We calculated the mean nearest-neighbour distance and lattice parameter c of 6 crystals of space group P6_3/mcm that contain germanium using PBEsol as implemented in Quantum ESPRESSO, and the results are collected in the following table. Unlike the other columns, the mean atomic mass was obtained from the formula rather than from the calculations.

| crystal | mean nearest-neighbour distance (Å) | c (Å) | mean atomic mass (u) |
|---|---|---|---|
| Y5Ge3 | 2.93 | 6.33 | 83 |
| Zr3Ti2Ge3 | 2.71 | 5.33 | 73 |
| Hf3Ti2Ge3 | 2.68 | 5.28 | 106 |
| Ti2Nb3Ge3 | 2.61 | 5.13 | 74 |
| Ti5Ge3 | 2.57 | 5.15 | 57 |
| Ti2V3Ge3 | 2.49 | 5.05 | 58 |

- Among the crystals in the table, Y5Ge3 has the largest lattice parameter c (6.33 Å), whereas Ti2V3Ge3 has the smallest (5.05 Å).
- Across the table, the lattice parameter c generally follows the mean nearest-neighbour distance: where the mean nearest-neighbour distance is larger, the lattice parameter c is usually larger too.
- Not all pairs follow the trend. For Ti2Nb3Ge3, the mean nearest-neighbour distance is larger than for Ti5Ge3 (2.61 Å against 2.57 Å), while the lattice parameter c of Ti2Nb3Ge3 (5.13 Å) is smaller than that of Ti5Ge3 (5.15 Å).